### Table of volume per atom, formation energy and density for crystals that contain indium

Listed here are 10 crystals that contain indium together with their volume per atom, formation energy and density, each obtained from a PET-OMat-S+D3(BJ) calculation in UPET 0.3.1.

| crystal | structure | volume per atom (Å³) | formation energy (eV/atom) | density (g/cm³) |
|---|---|---|---|---|
| Ga3InP4 | P-4m2 | 21.4 | -0.33 | 4.33 |
| GaIn2Se2S | Cm | 26.8 | -0.53 | 5.05 |
| Sc4AlInN6 | Cmmm | 11.1 | -1.54 | 5.07 |
| Ga2In2Se3S | P3m1 | 26.1 | -0.52 | 5.07 |
| In2SeS | P-6m2 | 27.9 | -0.54 | 5.08 |
| In2TeS | P3m1 | 30.5 | -0.40 | 5.30 |
| Ga2In2Sb3As | Pm | 30.3 | -0.08 | 5.55 |
| GaIn2Sb3 | Cmc2_1 | 32.8 | -0.04 | 5.60 |
| Ga5InBi3As3 | P3m1 | 28.5 | -0.02 | 6.39 |
| Y3InN4 | Cmmm | 14.0 | -1.42 | 6.48 |

As a rule, though with some exceptions, the crystals with the larger volumes per atom also have the higher formation energies. In2SeS goes against this trend. Its volume per atom is larger than that of Ga3InP4, 27.9 Å³ against 21.4 Å³. Yet its formation energy is lower, -0.54 eV/atom against -0.33 eV/atom. The volume per atom is largest for GaIn2Sb3 and smallest for Sc4AlInN6, with values of 32.8 Å³ and 11.1 Å³. The 6 crystals that contain gallium have a mean volume per atom of 27.6 Å³, and the others one of 20.9 Å³. Some of the crystals here exist only on paper, and calculations of this kind cannot show whether all of them can be made.